Here are calculated values for 7 crystals with the Heusler structure that contain bismuth, covering volume per atom, density and band gap, obtained with r2SCAN using VASP.

| crystal | volume per atom (Å³) | density (g/cm³) | band gap (eV) |
|---|---|---|---|
| RbK2Bi | 41.0 | 3.773 | 0.76 |
| Li2AgBi | 18.8 | 7.321 | 0.00 |
| Ca2AuBi | 27.3 | 7.404 | 0.23 |
| CoAg2Bi | 19.6 | 10.224 | 0.00 |
| FeRu2Bi | 15.8 | 12.253 | 0.00 |
| AuPd2Bi | 18.2 | 14.081 | 0.00 |
| CuAu2Bi | 19.5 | 14.211 | 0.00 |

Of all the entries, RbK2Bi shows the largest volume per atom (41.0 Å³) and FeRu2Bi the smallest (15.8 Å³). On the whole, a larger volume per atom goes along with a larger band gap in this set.